The table below lists the degree of spin polarisation near the Fermi level, density of states near the Fermi level and net spin moment per atom of 10 crystals of three elements, all calculated with LDA in Quantum ESPRESSO 7.5.

```
crystal      structure  degree of spin polarisation (%)  DOS within 0.2 eV of the Fermi level (states/eV per atom)  net moment per atom (μB)
CuSnO3             R-3                             96.6                                                        0.5                       0.2
InFeO3        P6_3/mmc                             84.4                                                        0.7                       0.5
TiVO4            I-4m2                             82.1                                                        0.5                       0.1
VMn2Al         Heusler                             58.0                                                        0.8                       0.5
CoNiSi    half-Heusler                             57.2                                                        1.5                       0.3
AlFe3C           Pm-3m                             47.2                                                        1.1                       0.2
MnCrGe2        Heusler                             26.4                                                        0.8                       0.6
Mn3GaN           Pm-3m                             17.1                                                        0.7                       0.5
Zr6MnTe2         P-62m                              6.5                                                        1.0                       0.1
Li2CuO2           Immm                              4.9                                                        0.2                       0.2
```

If you compare the net spin moment per atom with the density of states near the Fermi level crystal by crystal, no clear trend appears. At one end of the range is CoNiSi, whose density of states near the Fermi level is highest in the table at 1.5 states/eV per atom, and at the other end is Li2CuO2, whose density of states near the Fermi level is lowest, at 0.2 states/eV per atom. The mean density of states near the Fermi level is 0.5 states/eV per atom for the 4 crystals that contain oxygen and 1.0 states/eV per atom for all other crystals in the table.